Computed density of states near the Fermi level, mean nearest-neighbour distance and density for crystals of space group I-4m2

Here we collect density of states near the Fermi level, mean nearest-neighbour distance and density of 12 crystals of space group I-4m2, each value calculated with WC using SIESTA.

| crystal | DOS within 0.2 eV of the Fermi level (states/eV per atom) | mean nearest-neighbour distance (Å) | density (g/cm³) |
|---|---|---|---|
| InAu2Pd | 0.388 | 2.899 | 14.7 |
| SiSn | 0.408 | 2.783 | 5.6 |
| InSi | 0.484 | 2.779 | 5.6 |
| GaGeBiSe4 | 0.312 | 2.725 | 6.4 |
| GaSi | 0.428 | 2.596 | 4.8 |
| TiSi | 0.400 | 2.499 | 4.0 |
| In3SbN2 | 0.273 | 2.324 | 6.4 |
| MgCu2SeS2 | 0.615 | 2.295 | 4.1 |
| ZrHf2TaN4 | 0.346 | 2.234 | 12.6 |
| ZrHf2NbN4 | 0.372 | 2.225 | 10.9 |
| ZrHf2TiN4 | 0.348 | 2.217 | 10.3 |
| TiNbO4 | 0.636 | 1.992 | 4.7 |

We see a general tendency for a higher density of states near the Fermi level to go with a lower density. InAu2Pd and In3SbN2 do not fit the tendency. With the higher density of states near the Fermi level (0.388 states/eV per atom against 0.273 states/eV per atom), InAu2Pd still has the higher density (14.7 g/cm³ against 6.4 g/cm³).

Among these crystals, InAu2Pd shows the highest density (14.7 g/cm³), while TiSi shows the lowest (4.0 g/cm³). For the 3 entries that contain zirconium, the mean density comes to 11.3 g/cm³. The other entries give 6.3 g/cm³.